Calculated band gaps of crystals of space group P4/nmm

For 14 crystals of space group P4/nmm, the table reports the band gaps as calculated with LDA in GPAW. Before these calculations, a relaxation with r2SCAN+D3(BJ) fixed the crystal structures. The mean atomic mass does not come from the calculations. It follows from the formula.

| crystal | mean atomic mass (u) | band gap (eV) |
|---|---|---|
| BaPbF4 | 70 | 4.0 |
| SrPbF4 | 62 | 4.0 |
| CaPbF4 | 54 | 3.9 |
| SrCaBr4 | 75 | 2.8 |
| SrPbBr4 | 102 | 2.4 |
| PbO | 112 | 1.2 |
| PCl5 | 35 | 0.9 |
| Bi2S2O | 100 | 0.8 |
| SrBiS2F | 76 | 0.6 |
| TiNbSe | 73 | 0.0 |
| V2Se | 60 | 0.0 |
| PI5 | 111 | 0.0 |
| SnO | 67 | 0.0 |
| PBr5 | 72 | 0.0 |

The mean band gap is 3.1 eV for the 5 crystals that contain lead and 0.6 eV for all other entries. The band gap and the mean atomic mass show no clear relation in this table.